# Calculated maximum shift of a host atom, defect formation energy and gap between filled and empty levels for tin interstitials

This memo covers 15 tin interstitials. For each one the table gives the maximum shift of a host atom, defect formation energy and gap between filled and empty levels, calculated with r2SCAN in VASP 6.6.1.

```json
[
  {"crystal": "Si5SnN8", "crystal structure": "Pm", "defect": "Sn interstitial, cell of 29 atoms", "max. shift of a host atom (Å)": 0.93, "defect formation energy (eV)": 4.971, "gap between filled and empty levels (eV)": 1.8},
  {"crystal": "Ge5SnN8", "crystal structure": "Pm", "defect": "Sn interstitial, cell of 29 atoms", "max. shift of a host atom (Å)": 1.21, "defect formation energy (eV)": 3.511, "gap between filled and empty levels (eV)": 1.2},
  {"crystal": "ZrHf2SnO8", "crystal structure": "I-42m", "defect": "Sn interstitial, cell of 25 atoms", "max. shift of a host atom (Å)": 0.70, "defect formation energy (eV)": 9.804, "gap between filled and empty levels (eV)": 1.0},
  {"crystal": "Sn2SO3", "crystal structure": "R-3m", "defect": "Sn interstitial, cell of 25 atoms", "max. shift of a host atom (Å)": 0.51, "defect formation energy (eV)": 1.839, "gap between filled and empty levels (eV)": 0.8},
  {"crystal": "K5SnAs3", "crystal structure": "P2_1/c", "defect": "Sn interstitial, cell of 37 atoms", "max. shift of a host atom (Å)": 1.77, "defect formation energy (eV)": 1.329, "gap between filled and empty levels (eV)": 0.4},
  {"crystal": "SnC", "crystal structure": "P3m1", "defect": "Sn interstitial, cell of 31 atoms", "max. shift of a host atom (Å)": 0.93, "defect formation energy (eV)": 6.784, "gap between filled and empty levels (eV)": 0.4},
  {"crystal": "Si4Ge5Sn2C", "crystal structure": "Cm", "defect": "Sn interstitial, cell of 25 atoms", "max. shift of a host atom (Å)": 1.49, "defect formation energy (eV)": 3.009, "gap between filled and empty levels (eV)": 0.2},
  {"crystal": "GeSnSeS", "crystal structure": "R3m", "defect": "Sn interstitial, cell of 29 atoms", "max. shift of a host atom (Å)": 1.43, "defect formation energy (eV)": 2.487, "gap between filled and empty levels (eV)": 0.1},
  {"crystal": "Si4SnC5", "crystal structure": "Cm", "defect": "Sn interstitial, cell of 31 atoms", "max. shift of a host atom (Å)": 1.15, "defect formation energy (eV)": 13.241, "gap between filled and empty levels (eV)": 0.0},
  {"crystal": "SnSeS", "crystal structure": "Imma", "defect": "Sn interstitial, cell of 25 atoms", "max. shift of a host atom (Å)": 0.13, "defect formation energy (eV)": 0.644, "gap between filled and empty levels (eV)": 0.0},
  {"crystal": "ZrTiSn2S8", "crystal structure": "C2/m", "defect": "Sn interstitial, cell of 25 atoms", "max. shift of a host atom (Å)": 0.25, "defect formation energy (eV)": -0.262, "gap between filled and empty levels (eV)": 0.0},
  {"crystal": "Si3Sn", "crystal structure": "P-4m2", "defect": "Sn interstitial, cell of 33 atoms", "max. shift of a host atom (Å)": 2.47, "defect formation energy (eV)": 3.560, "gap between filled and empty levels (eV)": 0.0},
  {"crystal": "YNbNi2Sn2", "crystal structure": "R3m", "defect": "Sn interstitial, cell of 25 atoms", "max. shift of a host atom (Å)": 2.37, "defect formation energy (eV)": 2.825, "gap between filled and empty levels (eV)": 0.0},
  {"crystal": "PdSnS", "crystal structure": "Pca2_1", "defect": "Sn interstitial, cell of 25 atoms", "max. shift of a host atom (Å)": 1.22, "defect formation energy (eV)": 4.309, "gap between filled and empty levels (eV)": 0.0},
  {"crystal": "SnPb4TeSe4", "crystal structure": "R3m", "defect": "Sn interstitial, cell of 31 atoms", "max. shift of a host atom (Å)": 1.06, "defect formation energy (eV)": 2.698, "gap between filled and empty levels (eV)": 0.0}
]
```

The Sn interstitial in Si3Sn has the largest maximum shift of a host atom in the table, at 2.47 Å, and the Sn interstitial in SnSeS the smallest maximum shift of a host atom, at 0.13 Å. Gap between filled and empty levels and maximum shift of a host atom do not appear to be related in any obvious way here. Crystals that contain sulfur (5 of them) average 0.71 Å in maximum shift of a host atom, while the remaining ones average 1.41 Å.

Defect energies are given for neutral defects, with atoms exchanged with the pure elements.